### A look at the Young's modulus, elastic constant C12 and formation energy of crystals of space group I4/mmm that contain bismuth

I ran MACE-MPA-0 calculations in MACE for 7 crystals of space group I4/mmm that contain bismuth, and the table collects the resulting Young's modulus, elastic constant C12 and formation energy. The mean atomic mass in the table follows from the formula alone, not from any calculation.

\begin{tabular}{lrrrr}
\hline
crystal & Young's modulus (GPa) & C12 (GPa) & formation energy (eV/atom) & mean atomic mass (u) \\
\hline
Ba3Bi2O6 & 88.36 & 54.03 & -2.14 & 84.18 \\
NaYBi & 57.36 & 32.22 & -0.56 & 106.96 \\
RbLaBi & 28.77 & 12.52 & -0.56 & 144.45 \\
BaMnBiP & 59.69 & 10.55 & -0.54 & 108.06 \\
K5Sr2Bi3 & 20.42 & 12.04 & -0.53 & 99.77 \\
AgPt2BiO4 & 107.87 & 140.61 & -0.53 & 96.38 \\
YMnBi2 & 60.58 & 48.58 & -0.28 & 140.45 \\
\hline
\end{tabular}

I see a general tendency for the elastic constant C12 to be higher when the Young's modulus is higher. It is a tendency, not a law. BaMnBiP and RbLaBi break the pattern. With 59.69 GPa, BaMnBiP has the higher Young's modulus (against 28.77 GPa for RbLaBi), while its elastic constant C12 of 10.55 GPa is lower than the 12.52 GPa of RbLaBi. The highest elastic constant C12 in the table belongs to AgPt2BiO4, at 140.61 GPa, and the lowest to BaMnBiP, at 10.55 GPa.